**Crystals of three elements: net spin moments per atom**

For 15 crystals of three elements, the net spin moments per atom are given in the following table. The values were obtained from calculations with r2SCAN in the unnamed plane-wave code. The structures were not relaxed in these calculations. They had already been relaxed with PBEsol. It should be kept in mind that the mean atomic mass follows from the formula and is not a result of the calculations.

```json
[
  {"crystal": "Hf3CrN4 (C2/m)", "mean atomic mass (u)": 80.4, "net moment per atom (μB)": 0.190},
  {"crystal": "Hf3Ti2Ga3 (P6_3/mcm)", "mean atomic mass (u)": 105.0, "net moment per atom (μB)": 0.211},
  {"crystal": "Cr2FeS4 (spinel)", "mean atomic mass (u)": 41.2, "net moment per atom (μB)": 0.286},
  {"crystal": "MnCrB4 (Pmmm)", "mean atomic mass (u)": 25.0, "net moment per atom (μB)": 0.287},
  {"crystal": "CsNiCl3 (P6_3/mmc)", "mean atomic mass (u)": 59.6, "net moment per atom (μB)": 0.400},
  {"crystal": "CaRuO3 (cubic perovskite)", "mean atomic mass (u)": 37.8, "net moment per atom (μB)": 0.414},
  {"crystal": "Li6MnO4 (P6_3mc)", "mean atomic mass (u)": 14.6, "net moment per atom (μB)": 0.455},
  {"crystal": "NbCrO4 (Pmn2_1)", "mean atomic mass (u)": 34.8, "net moment per atom (μB)": 0.498},
  {"crystal": "TaAl2Co3 (Cm)", "mean atomic mass (u)": 68.6, "net moment per atom (μB)": 0.522},
  {"crystal": "MnInO3 (Pnma)", "mean atomic mass (u)": 43.6, "net moment per atom (μB)": 0.800},
  {"crystal": "FeSbO3 (P4mm)", "mean atomic mass (u)": 45.1, "net moment per atom (μB)": 1.000},
  {"crystal": "MnCoP (Pnma)", "mean atomic mass (u)": 48.3, "net moment per atom (μB)": 1.033},
  {"crystal": "Fe4Se3F5 (Cmcm)", "mean atomic mass (u)": 46.3, "net moment per atom (μB)": 1.312},
  {"crystal": "Mn2Fe3Ni7 (Fmmm)", "mean atomic mass (u)": 57.4, "net moment per atom (μB)": 1.701},
  {"crystal": "MnCoIr (Imma)", "mean atomic mass (u)": 102.0, "net moment per atom (μB)": 2.083}
]
```

The net spin moment per atom ranges from 0.190 μB for Hf3CrN4 to 2.083 μB for MnCoIr. A clear link between mean atomic mass and net spin moment per atom is not apparent in this set of crystals. A mean net spin moment per atom of 0.315 μB is found for the 4 crystals that contain chromium, and one of 0.903 μB for all the others.